Calculated density of states near the Fermi level, work function and surface energy are tabulated for 15 films with (100) faces that contain sulfur. Calculations were done with PBE in VASP 6.6.1.

```
crystal         crystal structure    film  DOS within 0.2 eV of the Fermi level (states/eV per atom)  work function (eV)  surface energy (J/m²)
Mn2HgS3(100)                 Imm2   6.1 Å                                                      0.160                 4.7                    0.4
CaMn5S6(100)                 C2/m  16.6 Å                                                      0.427                 4.5                    0.8
YFeAsS(100)                P4/nmm   8.9 Å                                                      0.444                 4.5                    0.4
La2NiS4(100)               I4/mmm   9.4 Å                                                      0.478                 5.1                    0.4
RuCS(100)                  Pmn2_1   4.3 Å                                                      0.482                 4.6                    0.9
CoAuAs2S2(100)               P2_1  17.6 Å                                                      0.522                 4.9                    0.4
MoSO(100)                    Cmmm   6.9 Å                                                      0.577                 4.9                    0.3
CoMo2S4(100)                 C2/m  11.3 Å                                                      0.612                 3.8                    2.3
BaNiS2(100)                P4/nmm   4.4 Å                                                      0.638                 3.7                    0.6
Pd4S(100)                 P-42_1c   7.8 Å                                                      0.744                 4.9                    1.2
Ti4CS(100)                  I-4m2   8.9 Å                                                      0.774                 3.5                    1.1
Ti2SeS(100)                  Imm2  10.0 Å                                                      0.774                 3.7                    1.4
CoSbS(100)                 Pmn2_1   7.3 Å                                                      0.778                 4.8                    1.0
VS(100)                      Pnma  11.7 Å                                                      0.871                 5.0                    1.0
TiTaS2(100)                  Imm2   9.8 Å                                                      0.935                 3.8                    1.5
```

The density of states near the Fermi level ranges from 0.160 states/eV per atom for Mn2HgS3(100) to 0.935 states/eV per atom for TiTaS2(100). A tendency is seen: as the surface energy rises, the density of states near the Fermi level mostly rises with it. The trend is not followed by CoMo2S4(100) and VS(100). The surface energy of CoMo2S4(100) is higher (2.3 J/m², against 1.0 J/m² for VS(100)), while the density of states near the Fermi level of CoMo2S4(100), at 0.612 states/eV per atom, is lower than the 0.871 states/eV per atom of VS(100). The mean density of states near the Fermi level is 0.828 states/eV per atom for the 3 crystals that contain titanium and 0.561 states/eV per atom for all others.